**Table of outward shift of the neighbours and maximum shift of a host atom for selenium vacancies**

Listed here are 11 selenium vacancies with their outward shift of the neighbours and maximum shift of a host atom, calculated at the MACE-MPA-0 level using MACE.

| crystal | crystal structure | defect | mean outward shift of neighbours (Å) | max. shift of a host atom (Å) |
|---|---|---|---|---|
| Cu2SeS | P3m1 | Se vacancy (site 3 of 3), cell of 35 atoms | 1.00 | 1.3 |
| HfSeS | – | Se vacancy, sheet, cell of 35 atoms | 0.35 | 0.4 |
| ZrTiTe2Se2 | – | Se vacancy (next to 1 Ti and 2 Zr), sheet, cell of 35 atoms | 0.32 | 0.4 |
| PtTeSe | P3m1 | Se vacancy, cell of 26 atoms | 0.12 | 0.2 |
| Bi2Se | P-3m1 | Se vacancy (6-fold site), cell of 35 atoms | 0.11 | 0.2 |
| La2SeO2 | P-3m1 | Se vacancy, cell of 29 atoms | 0.05 | 0.1 |
| Bi2Se3 | – | Se vacancy (3-fold site), sheet, cell of 34 atoms | 0.04 | 0.1 |
| Cd2TeSe | P3m1 | Se vacancy (site 3 of 3), cell of 35 atoms | 0.01 | 1.0 |
| GaCuSe2 | I-42d | Se vacancy, cell of 31 atoms | 0.01 | 0.7 |
| K2Pt4Se3S3 | Cm | Se vacancy (site 1 of 2), cell of 23 atoms | −0.21 | 0.8 |
| SnSe | rock salt | Se vacancy, cell of 31 atoms | −0.25 | 0.5 |

In this table, the outward shift of the neighbours and the maximum shift of a host atom show no clear relation to each other.